Table of mean nearest-neighbour distance, elastic constant C33 and elastic constant C12 for crystals that contain indium

The table below lists the mean nearest-neighbour distance, elastic constant C33 and elastic constant C12 of 8 crystals that contain indium, which I calculated with PET-OMat-S in UPET.

```
crystal             mean nearest-neighbour distance (Å)  C33 (GPa)  C12 (GPa)
Ga2InB3N6 (P3m1)                                  1.705     604.39     220.50
InCoNi (P3m1)                                     2.569     241.60     109.87
In4Cu7Au (P-3m1)                                  2.641     127.61      95.05
In4SbP3 (P3m1)                                    2.614      99.42      36.06
In2Ni (P4/mmm)                                    2.701     136.83      34.80
Ga3In2As4P (R3m)                                  2.515     114.59      34.48
AlIn7Sb5P3 (P3m1)                                 2.683      87.20      31.47
LiLu2ZnIn2 (P-6m2)                                2.907      75.39      30.84
```

I find the highest elastic constant C12 for Ga2InB3N6, 220.50 GPa, and the lowest elastic constant C12 for LiLu2ZnIn2, 30.84 GPa. In general, a higher elastic constant C33 goes with a higher elastic constant C12 in this set, with some exceptions. An example against the trend: In2Ni has a higher elastic constant C33 than In4Cu7Au, 136.83 GPa compared with 127.61 GPa, and still a lower elastic constant C12, 34.80 GPa compared with 95.05 GPa. Crystals that contain phosphorus (3 of them) average 34.00 GPa in elastic constant C12, while the remaining ones average 98.21 GPa.